# Films that contain cobalt: work function and mean nearest-neighbour distance

Listed are 11 films that contain cobalt with their work function and mean nearest-neighbour distance, all computed at the PBEsol level in the unnamed plane-wave code.

| crystal | crystal structure | film | work function (eV) | mean nearest-neighbour distance (Å) |
|---|---|---|---|---|
| Co2Sn3Bi(101) | – | 8 Å, Bi at the surface | 4.113 | 2.60 |
| CaZrCo4Si4(010) | C2/m | 7.6 Å | 4.328 | 2.34 |
| CoRuSiGe(100) | – | 14 Å, Ge at the surface | 4.408 | 2.33 |
| Al4CoIr2(0001) | R-3m | 19.9 Å | 4.487 | 2.49 |
| Fe3Co3NiPd2(10-10) | P31m | 15.4 Å | 4.543 | 2.42 |
| In2CoNi(110) | P4/mmm | 6.6 Å | 4.587 | 2.62 |
| CoNiPd(11-20) | P3m1 | 7.8 Å | 4.637 | 2.40 |
| HfCoNiSi2(010) | C2/m | 3.7 Å | 4.711 | 2.29 |
| Ta10CoPtMo8(110) | – | 9 Å, Pt at the surface | 4.772 | 2.66 |
| Al4GaCo5(110) | P4/mmm | 6.0 Å | 4.927 | 2.41 |
| Fe6Co5Ni(010) | Cmmm | 17.8 Å | 4.939 | 2.40 |

Across these crystals, mean nearest-neighbour distance and work function vary without a clear connection. The largest work function belongs to Fe6Co5Ni(010) (4.939 eV), the smallest work function to Co2Sn3Bi(101) (4.113 eV).